## Results for crystals of space group R3m that contain oxygen: mean nearest-neighbour distance and density

The mean nearest-neighbour distance and density shown here for 15 crystals of space group R3m that contain oxygen come from PET-OMAD-S calculations run in UPET.

| crystal | mean nearest-neighbour distance (Å) | density (g/cm³) |
|---|---|---|
| ZnHgO2 | 2.0090 | 8.76 |
| TiSnPb2O6 | 2.0739 | 8.68 |
| ZrSnPb2O6 | 2.1198 | 8.48 |
| ZrHf2TiO8 | 2.1222 | 8.40 |
| SnPbO2 | 2.2077 | 8.21 |
| SrHfO3 | 2.1667 | 7.57 |
| CdO | 2.1879 | 6.58 |
| Ga2O3 | 1.9453 | 6.05 |
| Zn3AlInO6 | 1.9504 | 5.71 |
| ScZnInO4 | 2.0261 | 5.47 |
| MgZn7O8 | 1.9705 | 5.36 |
| Ga3PO7 | 1.7206 | 4.77 |
| AgCNO | 1.4858 | 4.28 |
| LiGaO2 | 1.8365 | 4.17 |
| NaCNO | 1.5116 | 1.89 |

As a rule, a larger mean nearest-neighbour distance goes with a higher density in this table, though not in every case. Against the tendency, CdO has a larger mean nearest-neighbour distance than ZnHgO2 (2.1879 Å against 2.0090 Å) and still a density that is lower, 6.58 g/cm³ against 8.76 g/cm³.